## Poisson's ratio and maximum zone-centre phonon frequency without LO shift of crystals of space group P-43m: calculated values

We calculated the Poisson's ratio and maximum zone-centre phonon frequency without LO shift of 12 crystals of space group P-43m with PET-OMAD-S, running UPET 0.3.1, and the values are set out in the table below. Unlike the other columns, the mean atomic mass was not calculated but taken from the chemical formula.

| crystal | Poisson's ratio | max. phonon at Γ, no LO shift (cm⁻¹) | mean atomic mass (u) |
|---|---|---|---|
| Al3InSb4 | 0.270 | 316.01 | 85.35 |
| Cu3SbTe4 | 0.368 | 166.33 | 102.85 |
| Al3InAs4 | 0.284 | 350.85 | 61.93 |
| ScB3N4 | 0.287 | 1004.30 | 16.68 |
| Li3VTe4 | 0.377 | 370.64 | 72.77 |
| Al4PN3 | 0.302 | 567.69 | 22.62 |
| GaAl3As4 | 0.266 | 361.81 | 56.29 |
| Al4Sb3P | 0.280 | 361.75 | 63.02 |
| Ga4As3N | 0.265 | 437.06 | 64.71 |
| Si5Ge3 | 0.252 | 460.78 | 44.79 |
| TaCu3Te4 | 0.258 | 219.68 | 110.25 |
| In7Au4Sn | 0.405 | 147.94 | 142.53 |

- The values of the Poisson's ratio spanned the range between Si5Ge3, with 0.252, and In7Au4Sn, with 0.405.
- No clear relation between the Poisson's ratio and the maximum zone-centre phonon frequency without LO shift appeared in this table.
- With a Poisson's ratio of 0.284 for Al3InAs4 and 0.287 for ScB3N4, the two were almost equal in this respect, yet their maximum zone-centre phonon frequency without LO shift differed clearly, at 350.85 cm⁻¹ against 1004.30 cm⁻¹.